## Calculated mean nearest-neighbour distance and effective electron mass of crystals that contain silicon

The values in the table were not taken from experiment but calculated with r2SCAN in VASP: they gave the mean nearest-neighbour distance and effective electron mass of 10 crystals that contain silicon.

```
crystal	mean nearest-neighbour distance (Å)	electron mass (mₑ)
SiGeSn2O8 (I-4)	1.7783	0.245
MgZn3Si2Ge2O12 (P1)	1.7440	0.382
Cd2SiGeO6 (P2_1/c)	1.9090	0.251
Hf3Si3N8 (P-6)	1.8236	0.439
Zr2HfSiC4 (P3m1)	2.0739	0.550
Hf2SiGeO8 (C2/m)	1.8653	0.433
KScSiO4 (P6_3)	1.8539	0.550
Si2GeSnO8 (Imm2)	1.8019	0.329
Zr2HfSiO8 (Pmmm)	1.9677	0.607
Ti3SiC4 (P-43m)	1.9642	0.777
```

When the crystals were compared by effective electron mass and by mean nearest-neighbour distance, a larger effective electron mass was mostly matched by a larger mean nearest-neighbour distance. For Hf3Si3N8 compared with Cd2SiGeO6, the tendency was reversed. The effective electron mass was 0.439 mₑ against 0.251 mₑ, while the mean nearest-neighbour distance was 1.8236 Å against 1.9090 Å, so Hf3Si3N8 had the larger effective electron mass and still the smaller mean nearest-neighbour distance. Reading down the column, we found the largest effective electron mass for Ti3SiC4 (0.777 mₑ) and the smallest effective electron mass for SiGeSn2O8 (0.245 mₑ).